Density, transverse speed of sound and Poisson's ratio of crystals of space group I4/mmm from calculation

For 12 crystals of space group I4/mmm, the density, transverse speed of sound and Poisson's ratio given below were calculated with EAM using LAMMPS 22 Jul 2025.

```
crystal   density (g/cm³)  transverse speed of sound (km/s)  Poisson's ratio
WMo2                 13.2                             3.177             0.31
Ni8W                 10.7                             2.594             0.34
CoCu2                 8.9                             2.523             0.31
CoCu8                 8.9                             2.391             0.33
Co2Ag                 9.4                             2.340             0.35
Fe2NiPd5             10.7                             2.289             0.36
Fe3Ni4Pt             11.0                             2.275             0.35
Co2NiAg               9.2                             2.129             0.37
Ni2PdPt              13.6                             2.022             0.37
Pd5Pt3               15.8                             1.997             0.39
Fe2NiPt5             17.8                             1.955             0.37
Cu3Au5               16.7                             1.623             0.40
```

The transverse speed of sound and the Poisson's ratio tend to move in opposite directions: a higher transverse speed of sound usually means a lower Poisson's ratio. The tendency does not hold for Ni8W and CoCu2. Although Ni8W has the higher transverse speed of sound, 2.594 km/s compared with 2.523 km/s, its Poisson's ratio of 0.34 is higher than the 0.31 of CoCu2. The transverse speed of sound ranges from 1.623 km/s for Cu3Au5 to 3.177 km/s for WMo2.